### A survey of lithium-doped crystals: computed distance to the site's neighbours and substitution energy

The table below collects the distance to the site's neighbours and substitution energy of 11 lithium-doped crystals, all of which were calculated at the PBE level with GPAW 26.7.0.

```
crystal     crystal structure                                                                 defect  mean distance to neighbours (Å)  substitution energy (eV)
FeCu2GeS4               I-42m                                             Li-doped, cell of 32 atoms                           2.3931                     -1.66
Ge3TeSeS                   Cm  Li-doped, −1.5% biaxial strain in the (11-20) plane, cell of 24 atoms                           2.8720                     -1.40
SnC                 rock salt                                             Li-doped, cell of 32 atoms                           2.5098                     -0.22
MgFeB4                 P6/mmm                                             Li-doped, cell of 24 atoms                           2.4900                     -0.14
Zn4TeSe3                P-43m                                             Li-doped, cell of 32 atoms                           2.5587                     -0.01
ZnSe              zinc blende                                             Li-doped, cell of 32 atoms                           2.5015                      0.15
Zn2CdS3                    R3                                             Li-doped, cell of 24 atoms                           2.3984                      0.46
KMgAs                    Pmmn      Li-doped, −3% biaxial strain in the (100) plane, cell of 24 atoms                           2.7381                      0.80
Be5Al4Fe2                C2/m                                             Li-doped, cell of 33 atoms                           2.2869                      1.02
Ca2ZnGe3H2                 Pm                                             Li-doped, cell of 32 atoms                           2.4655                      1.50
GaMo3                   Pm-3n                                             Li-doped, cell of 32 atoms                           2.7513                      1.74
```

Across the table, the substitution energy and the distance to the site's neighbours appear largely unrelated. Throughout, the defects are taken to be neutral, and their energies are referred to the pure elements with which atoms are exchanged.